### A look at Grüneisen parameter and density of states near the Fermi level across crystals of two elements

This table lists Grüneisen parameter and density of states near the Fermi level for 9 crystals of two elements, all calculated with LDA in Quantum ESPRESSO.

| crystal | structure | Grüneisen parameter at 300 K | DOS within 0.2 eV of the Fermi level (states/eV per atom) |
|---|---|---|---|
| CdO | rock salt | 1.943 | 0.2 |
| NbC | rock salt | 1.913 | 0.4 |
| YSe | rock salt | 1.817 | 0.5 |
| TiN | rock salt | 1.795 | 0.4 |
| ZrN | rock salt | 1.759 | 0.3 |
| YS | rock salt | 1.742 | 0.4 |
| NbMo | CsCl type | 1.567 | 0.6 |
| LaP | rock salt | 1.383 | 0.1 |
| TiN | zinc blende | 0.756 | 0.4 |

Sorting by density of states near the Fermi level doesn't put Grüneisen parameter in any recognisable order here. CdO has the largest Grüneisen parameter here, 1.943. At the other end is TiN (zinc blende), with 0.756.